Results for crystals that contain rubidium: minimum direct gap, minimum optical phonon frequency and volume per atom

Below are 7 crystals that contain rubidium with their minimum direct gap, minimum optical phonon frequency and volume per atom, each calculated with PBEsol using Quantum ESPRESSO.

| crystal | minimum direct gap (eV) | min. optical phonon at Γ (cm⁻¹) | volume per atom (Å³) |
|---|---|---|---|
| RbCaF3 (cubic perovskite) | 6.64 | 52.70 | 17.44 |
| Cs2RbInF6 (Fm-3m) | 5.64 | -63.47 | 20.89 |
| RbAlO2 (Fd-3m) | 3.37 | -144.85 | 16.30 |
| Rb2PtF6 (Fm-3m) | 2.70 | 48.05 | 17.61 |
| Rb2PtCl4 (P4/mmm) | 1.98 | 63.66 | 31.48 |
| CsRbNiF6 (F-43m) | 1.85 | 63.15 | 18.05 |
| Rb2Ni3S4 (Fmmm) | 0.93 | 67.14 | 21.62 |

The table places RbCaF3 at the top in minimum direct gap with 6.64 eV and Rb2Ni3S4 at the bottom with 0.93 eV. The table shows a tendency for the minimum direct gap to be smaller when the minimum optical phonon frequency is higher. Against the trend, the minimum direct gap of RbCaF3 is larger than that of RbAlO2, 6.64 eV against 3.37 eV, although its minimum optical phonon frequency is higher, 52.70 cm⁻¹ against -144.85 cm⁻¹. A mean minimum direct gap of 4.21 eV holds for the 4 crystals that contain fluorine, against 2.09 eV for the rest. A negative value in the phonon table marks an imaginary frequency, and an imaginary frequency shows that the structure is not stable in this form.